The 12 crystals of space group P1 that contain sulfur in the table come with their bulk modulus, shear modulus and lattice parameter b. These are PET-OMat-S results from UPET.

| crystal | bulk modulus (GPa) | shear modulus (GPa) | b (Å) |
|---|---|---|---|
| Na6B2Se5S | 15.09 | 10.2 | 7.1039 |
| MgZnCd2Te3S | 40.13 | 16.1 | 6.3105 |
| MgZnCd2Te2S2 | 45.28 | 17.8 | 6.1335 |
| Li6Sb2SeS5 | 19.57 | 17.9 | 7.1808 |
| Ga4Ag4TeSeS6 | 53.57 | 19.0 | 6.9088 |
| MgZnCd2TeS3 | 50.30 | 19.2 | 5.9556 |
| Mg3Zn2Cd5Se4S6 | 51.25 | 19.2 | 7.1621 |
| Li2AlInSeS3 | 38.87 | 19.3 | 5.7694 |
| Mg7Zn2CdSe4S6 | 51.71 | 19.7 | 7.0419 |
| Al2Ga2Se3S3 | 28.77 | 21.4 | 6.7228 |
| Zn4Te2SeS | 50.56 | 24.5 | 8.3324 |
| Fe4SbAs3S4 | 152.33 | 100.3 | 5.8299 |

Zn4Te2SeS has the largest lattice parameter b here (8.3324 Å). Li2AlInSeS3 has the smallest (5.7694 Å). In these crystals, lattice parameter b and bulk modulus do not appear to be related in any clear way.

Among the entries, 8 contain selenium. Their lattice parameter b averages 7.0278 Å, while the other crystals average 6.0574 Å. Li2AlInSeS3 and Fe4SbAs3S4 have nearly the same lattice parameter b, 5.7694 Å and 5.8299 Å. Their bulk modulus differs clearly: 38.87 GPa against 152.33 GPa.